## Computed volume per atom and formation energy for crystals that contain boron

Below are 12 crystals that contain boron. The columns give their volume per atom and formation energy. These values come from LDA calculations in GPAW 26.7.0.

\begin{tabular}{lrrr}
\hline
crystal & structure & volume per atom (Å³) & formation energy (eV/atom) \\
\hline
Al5BSb6 & P3m1 & 26.54 & 0.0438 \\
Al2In4B2Sb3As5 & C2 & 23.93 & 0.0105 \\
Y6GaPbB2 & P4/mmm & 23.39 & -0.3594 \\
In2BP3 & I-4m2 & 19.53 & 0.0320 \\
Sc6InSnB2 & Fm-3m & 18.99 & -0.5460 \\
TaGe2B & P3m1 & 16.26 & 0.2838 \\
Pt4B3 & C2/c & 11.51 & -0.0667 \\
BP & R-3m & 11.39 & -0.3501 \\
ZrB2 & P6/mmm & 9.83 & -1.1017 \\
YB2C2 & P4/mbm & 9.70 & -0.5273 \\
Co4B3 & C2/c & 7.86 & -0.3667 \\
AlB3N4 & P-43m & 6.82 & -1.2863 \\
\hline
\end{tabular}

Of all crystals here, TaGe2B has the highest formation energy. Its value is 0.2838 eV/atom. The lowest formation energy is that of AlB3N4, at −1.2863 eV/atom. The volume per atom mostly grows with the formation energy. A few crystals may break this pattern. TaGe2B and Al2In4B2Sb3As5 go against this tendency. TaGe2B has the higher formation energy, 0.2838 eV/atom against 0.0105 eV/atom. Yet its volume per atom is smaller, 16.26 Å³ against 23.93 Å³.

With LDA, calculated volumes are usually slightly too small. This makes the densities slightly too high.